The following table gives the band gap and mean nearest-neighbour distance of 9 crystals that contain silicon, as calculated in CP2K 2026.2 with PBE+D4. Measured band gaps are usually larger than those calculated with PBE+D4.

<table>
<tr><th>crystal</th><th>structure</th><th>band gap (eV)</th><th>mean nearest-neighbour distance (Å)</th></tr>
<tr><td>SiO2</td><td>P3_221</td><td>6.327</td><td>1.625</td></tr>
<tr><td>Si2N2O</td><td>Cmc2_1</td><td>5.865</td><td>1.672</td></tr>
<tr><td>Al2SiO5</td><td>Pnma</td><td>5.145</td><td>1.684</td></tr>
<tr><td>MgSiN2</td><td>R-3m</td><td>4.208</td><td>1.988</td></tr>
<tr><td>Ga2SiO5</td><td>Pnma</td><td>3.216</td><td>1.718</td></tr>
<tr><td>SrAuSi3</td><td>I4mm</td><td>0.000</td><td>2.648</td></tr>
<tr><td>SiO2</td><td>rutile</td><td>5.205</td><td>1.769</td></tr>
<tr><td>MgSiN2</td><td>R3m</td><td>1.596</td><td>1.787</td></tr>
<tr><td>In2SiO5</td><td>Pnma</td><td>2.020</td><td>1.801</td></tr>
</table>

The mean nearest-neighbour distance and the band gap mostly move in opposite directions. A crystal with a larger mean nearest-neighbour distance usually has a smaller band gap. Comparing MgSiN2 (R-3m) with MgSiN2 (R3m) shows an exception. The mean nearest-neighbour distance of MgSiN2 (R-3m) is larger (1.988 Å against 1.787 Å), while its band gap is larger (4.208 eV against 1.596 eV).